The table below lists the mean nearest-neighbour distance and band gap of 10 films that contain strontium. All values were calculated with optB88-vdW using CP2K 2026.2.

| crystal | crystal structure | film | mean nearest-neighbour distance (Å) | band gap (eV) |
|---|---|---|---|---|
| Ba2Sr7(10-11) | – | 10 Å, Sr at the surface | 4.102 | 0.000 |
| Ba2Sr6Y(10-11) | – | 10 Å, Y at the surface | 3.898 | 0.000 |
| Sr2Pb3(100) | P4/mbm | 8.4 Å | 3.298 | 0.000 |
| SrPbF4(110) | – | 8 Å, Pb at the surface | 2.458 | 4.458 |
| SrPd2As2(100) | I4/mmm | 6.5 Å | 2.662 | 0.000 |
| SrSi2(100) | I4_1/amd | 4.4 Å | 2.572 | 0.000 |
| SrF2(110) | – | 8 Å, Sr at the surface | 2.453 | 5.590 |
| SrCaF4(110) | – | 8 Å, Ca at the surface | 2.352 | 5.659 |
| BaSrF4(110) | – | 8 Å, Ba at the surface | 2.509 | 5.131 |
| SrS3(100) | Aea2 | 16.9 Å | 2.337 | 0.930 |

There is a tendency in the table for the mean nearest-neighbour distance to be smaller where the band gap is larger. The tendency is not without exceptions. Compare SrF2(110) with SrS3(100): the band gap of SrF2(110), 5.590 eV, is larger than the 0.930 eV of SrS3(100), and yet the mean nearest-neighbour distance of SrF2(110), 2.453 Å, is larger than that of SrS3(100), 2.337 Å. The mean band gap is 5.210 eV for the 4 crystals that contain fluorine, and 0.155 eV for those that do not.